## Table of mean nearest-neighbour distance, band gap and electron affinity for films that contain indium

The mean nearest-neighbour distance, band gap and electron affinity were calculated for 6 films that contain indium. The method is PBEsol. The program is the unnamed code.

```
crystal,crystal structure,film,mean nearest-neighbour distance (Å),band gap (eV),electron affinity (eV)
Al3InN4(11-20),P3m1,8.0 Å,1.879,1.42,4.0
AlGaInAs3(110),C222_1,11.0 Å,2.532,0.36,4.2
GaInTe5(100),I-4,11.9 Å,2.692,0.97,4.4
In2CS(11-20),P3m1,5.7 Å,2.237,0.20,4.6
GaInBiAs(11-20),R3m,4.4 Å,2.537,1.03,3.7
Ga3In2Sb5(11-20),R3m,8.9 Å,2.689,0.60,4.0
```

The electron affinity is largest for In2CS(11-20) (4.6 eV) and smallest for GaInBiAs(11-20) (3.7 eV). The band gap and the electron affinity tend to move in opposite directions. A larger band gap mostly goes with a smaller electron affinity. One exception is Al3InN4(11-20). It has a larger band gap than GaInBiAs(11-20) (1.42 eV against 1.03 eV), but a larger electron affinity (4.0 eV against 3.7 eV).